## Computed mean nearest-neighbour distance, formation energy, effective electron mass and band gap for a set of crystals of three elements

Listed below are 6 crystals of three elements with their mean nearest-neighbour distance, formation energy, effective electron mass and band gap, as obtained from BLYP calculations in VASP.

```
crystal	mean nearest-neighbour distance (Å)	formation energy (eV/atom)	electron mass (mₑ)	band gap (eV)
YAlO3 (Cc)	1.8460	-3.4813	0.51	3.760
ZrSiC2 (R3m)	2.0023	-0.1285	0.51	1.091
TiSiC2 (P-4m2)	1.9683	-0.1951	0.53	0.470
HfSiC2 (R3m)	1.9956	-0.1832	0.63	1.346
ScAlO3 (Cc)	1.8266	-3.4539	0.67	4.143
TiSiC2 (R3m)	1.9570	-0.2401	0.73	1.328
```

Of all entries, ScAlO3 has the largest band gap, at 4.143 eV, and TiSiC2 (P-4m2) the smallest, at 0.470 eV. For most crystals in the table, a larger mean nearest-neighbour distance is accompanied by a smaller band gap.

One deviation is found for ZrSiC2 and TiSiC2 (P-4m2). The mean nearest-neighbour distance is 2.0023 Å for ZrSiC2 and 1.9683 Å for TiSiC2 (P-4m2), while the band gap is 1.091 eV and 0.470 eV, so the band gap of ZrSiC2 is larger despite its larger mean nearest-neighbour distance. When one element is exchanged for the next heavier member of its group, as in TiSiC2 (R3m) 1.328 eV, ZrSiC2 1.091 eV, HfSiC2 1.346 eV, the band gap increases at some steps and decreases at others.